### A table of formation energy and band gap for crystals of space group Cm that contain sulfur

The table below collects the formation energy and band gap for 13 crystals of space group Cm that contain sulfur, computed with r2SCAN+D3(BJ) in the unnamed plane-wave code. Unlike the other columns, the mean atomic mass follows from the formula alone.

| crystal | formation energy (eV/atom) | band gap (eV) | mean atomic mass (u) |
|---|---|---|---|
| NbWSe2S2 | −0.9629 | 0.00 | 83.1 |
| Ta2WMoS8 | −1.1484 | 0.00 | 74.8 |
| NbMoS4 | −1.1672 | 0.00 | 52.8 |
| ZrHf2Nb2S10 | −1.6095 | 0.00 | 63.6 |
| AlGa2Tl3Se3S3 | −0.5036 | 0.56 | 92.7 |
| Al4Ga2Tl6Se9S3 | −0.4937 | 0.81 | 95.0 |
| Hf3Se5S | −1.6080 | 0.87 | 106.9 |
| ZrHf3Se3S5 | −1.7614 | 0.88 | 85.3 |
| ZrHfSn4Se4S8 | −0.9416 | 0.91 | 73.2 |
| Hf2SeS3 | −1.8055 | 1.17 | 88.7 |
| Ga4TeSe2S | −0.6240 | 1.28 | 74.6 |
| AlGa2In3Se3S3 | −0.7236 | 1.28 | 70.3 |
| Ga2SeS | −0.7548 | 1.71 | 62.6 |

If we look down the formation energy column, Al4Ga2Tl6Se9S3 has the highest formation energy, −0.4937 eV/atom, while Hf2SeS3 has the lowest formation energy, −1.8055 eV/atom. Sorting these crystals by formation energy tells us nothing clear about their band gap. On average, the 5 crystals that contain gallium come to a formation energy of −0.6199 eV/atom, while the remaining crystals average −1.3756 eV/atom. Look at ZrHf2Nb2S10 and Hf3Se5S. Their formation energy is nearly the same (−1.6095 eV/atom, −1.6080 eV/atom), but the band gap is not: 0.00 eV for ZrHf2Nb2S10, 0.87 eV for Hf3Se5S.